Using PBEsol in Quantum ESPRESSO 7.5, we computed the ionisation energy and band gap of 10 films that contain sodium. The table summarizes these results.

| crystal | crystal structure | film | ionisation energy (eV) | band gap (eV) |
|---|---|---|---|---|
| NaPF6(001) | Fm-3m | 3.9 Å | 9.1 | 7.176 |
| NaCl(001) | rock salt | 11.2 Å | 6.7 | 5.014 |
| NaNO2(100) | Imm2 | 3.5 Å | 5.7 | 2.829 |
| KNaH2(001) | – | 11 Å, Na at the surface | 4.4 | 2.758 |
| Na3PS3O(001) | – | 14 Å, O at the surface | 4.9 | 2.376 |
| Na2MnCl4(010) | Pbam | 5.9 Å | 5.2 | 1.876 |
| Na2CdSnS4(001) | I-42m | 13.1 Å | 6.2 | 0.716 |
| Na3In2CoO6(010) | C2/m | 9.4 Å | 3.7 | 0.441 |
| Na3Bi(10-10) | P6_3/mmc | 4.7 Å | 2.8 | 0.218 |
| Na2LiSbO4(11-20) | P-6m2 | 3.6 Å | 4.3 | 0.169 |

At 9.1 eV, NaPF6(001) shows the highest ionisation energy of the set. Na3Bi(10-10) shows the lowest, with 2.8 eV. In most cases, the crystals with a larger band gap also have a higher ionisation energy. KNaH2(001) and Na2CdSnS4(001) form an exception. KNaH2(001) leads in band gap, with 2.758 eV against 0.716 eV. Its ionisation energy is lower nonetheless, with 4.4 eV against 6.2 eV.